The table lists the density of states near the Fermi level, density and volume per atom of 7 crystals of space group R-3m that contain carbon, calculated with vdW-DF-C09 in SIESTA. Values of mean atomic mass follow from each formula and are not outputs of the calculations.

| crystal | DOS within 0.2 eV of the Fermi level (states/eV per atom) | mean atomic mass (u) | density (g/cm³) | volume per atom (Å³) |
|---|---|---|---|---|
| CrPC | 0.685 | 32 | 4.932 | 10.66 |
| Ti5C2N3 | 0.317 | 31 | 5.268 | 9.63 |
| SiC | 0.314 | 20 | 3.017 | 11.03 |
| Zr5C2N3 | 0.250 | 52 | 7.062 | 12.28 |
| Hf5Al2C3 | 0.243 | 98 | 10.428 | 15.64 |
| Zr4WC5 | 0.243 | 61 | 8.267 | 12.23 |
| Hf5C2N3 | 0.221 | 96 | 13.457 | 11.83 |

Crystals with a larger volume per atom mostly have a higher mean atomic mass as well, though not without exception. The tendency does not hold for Zr5C2N3 and Hf5C2N3. With 12.28 Å³ against 11.83 Å³, Zr5C2N3 leads in volume per atom, while its mean atomic mass of 52 u is lower than the 96 u of Hf5C2N3. Of all entries, Hf5Al2C3 has the largest volume per atom, 15.64 Å³, and Ti5C2N3 the smallest, 9.63 Å³.